We calculated the minimum direct gap and effective hole mass of 14 crystals that contain antimony at the r2SCAN level with VASP 6.6.1. The values are listed in the table below. The mean atomic mass requires no calculation, being determined by the composition of each crystal. Calculations of this kind do not show whether all of these crystals can be made, and some of them exist only on paper.

```
crystal        structure  minimum direct gap (eV)  mean atomic mass (u)  hole mass (mₑ)
ScSbO3               R-3                     3.34                  42.9            2.19
Na3SbSeS3            R3m                     2.13                  45.7            0.93
Al4SbAs2P           P3m1                     0.93                  51.3            0.29
Al3Sb2As            Imm2                     1.43                  66.6            0.22
Al2GaInSb2P2          Cm                     0.34                  68.0            0.24
NaLi2LaSb2         P-3m1                     1.22                  69.9            0.33
Ga2BSbAs2           P3m1                     1.02                  70.3            0.15
AlGa2Sb3              Cm                     0.58                  88.6            0.10
Al2InSb3              Cm                     1.21                  89.0            0.15
AlGaIn2Sb2As2         Cm                     0.33                  90.0            0.08
ScGe2SbTe5            Cm                     0.47                 105.6            0.19
CsZnSb             P-6m2                     0.86                 106.7            0.14
Cs2LiSbI6          Fm-3m                     2.43                 115.6            0.98
Hf2InPt2Sb         I-42d                     1.02                 164.0            0.39
```

The minimum direct gap and the effective hole mass are positively correlated in this set, in that a larger minimum direct gap usually goes together with a larger effective hole mass. The trend does not hold for Al3Sb2As and Hf2InPt2Sb. The minimum direct gap is larger for Al3Sb2As (1.43 eV) than for Hf2InPt2Sb (1.02 eV), but the effective hole mass of Al3Sb2As, 0.22 mₑ, is smaller than the 0.39 mₑ of Hf2InPt2Sb. Across the table, the minimum direct gap is largest for ScSbO3 (3.34 eV) and smallest for AlGaIn2Sb2As2 (0.33 eV).